Below we give the band gap, density and effective hole mass for 9 crystals that contain phosphorus, as calculated with SCAN in VASP. The mean atomic mass column reflects the composition only and is not a result of the calculations.

```
crystal     structure  band gap (eV)  density (g/cm³)  mean atomic mass (u)  hole mass (mₑ)
Ga2AsP         Pmn2_1          1.143              4.8                 61.34            0.18
ZnAlPS            R3m          2.550              3.2                 38.85            0.39
AlGa2In2P5        R3m          1.254              4.1                 55.09            0.25
Al2GaAsP2       I-4m2          1.819              3.4                 43.43            0.28
AlIn2SbP2        Imm2          0.580              4.6                 73.39            0.15
B5As2P3           R3m          1.244              4.0                 29.68            0.28
InBAsP         Pmn2_1          0.481              5.1                 57.88            0.21
B5SbAs2P2        Imm2          0.623              4.7                 38.76            0.26
YAlAsP            R3m          1.718              3.4                 55.45            0.41
```

A larger effective hole mass mostly goes with a lower density in this set. One exception is InBAsP: its effective hole mass is larger than that of AlIn2SbP2 (0.21 mₑ against 0.15 mₑ), yet its density is higher (5.1 g/cm³ against 4.6 g/cm³).